For 16 sulfur vacancies, the defect formation energy and gap between filled and empty levels were calculated with r2SCAN+D3(BJ) using the unnamed code. The values are given below.

| crystal | crystal structure | defect | defect formation energy (eV) | gap between filled and empty levels (eV) |
|---|---|---|---|---|
| WS2 | P6_3/mmc | S vacancy, +2.4% biaxial strain in the (0001) plane, cell of 23 atoms | 2.38 | 0.316 |
| AlGa7Se5S3 | P3m1 | S vacancy (site 2 of 3), cell of 47 atoms | 3.71 | 0.627 |
| GaIn3Se3S | P3m1 | S vacancy, cell of 31 atoms | 2.91 | 0.615 |
| Ga3InSe2S2 | P3m1 | S vacancy (next to 3 Ga), cell of 31 atoms | 3.76 | 0.473 |
| Al4Se3S | P3m1 | S vacancy, cell of 31 atoms | 4.43 | 0.750 |
| WMo3S8 | Imm2 | S vacancy (site 3 of 4), cell of 23 atoms | 3.45 | 0.336 |
| Sn2SeS3 | P-3m1 | S vacancy, cell of 35 atoms | 2.23 | 0.717 |
| WSeS | P-6m2 | S vacancy (site 1 of 2), cell of 47 atoms | 3.78 | 0.431 |
| Mo4Te3S5 | P3m1 | S vacancy (site 4 of 5), cell of 35 atoms | 3.69 | 0.000 |
| Mo4Se5S3 | Cm | S vacancy (site 3 of 3), cell of 23 atoms | 3.56 | 0.304 |
| WMoSe2S2 | Pm | S vacancy (site 2 of 4), cell of 23 atoms | 3.64 | 0.544 |
| Zn7CdS8 | P3m1 | S vacancy (site 8 of 8), cell of 47 atoms | 3.80 | 1.668 |
| Zn2SeS | P3m1 | S vacancy, cell of 35 atoms | 4.37 | 1.901 |
| LuHS | P4/nmm | S vacancy, cell of 23 atoms | 4.47 | 0.000 |
| RbInS2 | I4/mcm | S vacancy, cell of 31 atoms | 2.98 | 1.834 |
| Mo2SBr2 | Cmcm | S vacancy (4-fold site), cell of 29 atoms | 3.42 | 1.328 |

When gap between filled and empty levels is compared with defect formation energy, no clear pattern is found for these crystals.

The energies given are for neutral defects, where atoms are exchanged with the pure elements.